Values of effective electron mass, mean nearest-neighbour distance and density for 8 crystals that contain silicon follow. They were calculated with LDA in CP2K. The mean atomic mass is not calculated but follows from the formula.

| crystal | structure | electron mass (mₑ) | mean nearest-neighbour distance (Å) | density (g/cm³) | mean atomic mass (u) |
|---|---|---|---|---|---|
| TiSiO4 | P-42_1m | 1.9 | 1.79 | 4.4 | 23.3 |
| Mg3Al2Si3N8 | Pm | 0.4 | 1.80 | 3.2 | 20.2 |
| ZrSi3O8 | Cmmm | 0.9 | 1.80 | 4.8 | 25.3 |
| MgSiO3 | Pnma | 0.4 | 1.83 | 4.1 | 20.1 |
| SiGe2Sn3N8 | C2 | 0.2 | 1.83 | 6.2 | 45.8 |
| Si5PbC6 | P3m1 | 0.4 | 1.88 | 5.2 | 35.0 |
| SiPbC2 | P3m1 | 0.3 | 1.97 | 8.1 | 64.8 |
| MgCuAgSiSe4 | I-4 | 0.1 | 2.38 | 5.0 | 67.5 |

A larger mean nearest-neighbour distance tends to go with a smaller effective electron mass, with some exceptions. Si5PbC6 is an exception: its mean nearest-neighbour distance is larger than that of SiGe2Sn3N8 (1.88 Å against 1.83 Å), yet its effective electron mass is larger (0.4 mₑ against 0.2 mₑ).

Although TiSiO4 and Mg3Al2Si3N8 have almost equal mean nearest-neighbour distance (1.79 Å, 1.80 Å), the effective electron mass is 1.9 mₑ for TiSiO4 and 0.4 mₑ for Mg3Al2Si3N8. The effective electron mass ranges from 0.1 mₑ for MgCuAgSiSe4 to 1.9 mₑ for TiSiO4. Volumes from LDA tend to be slightly too small, which makes the densities slightly too high.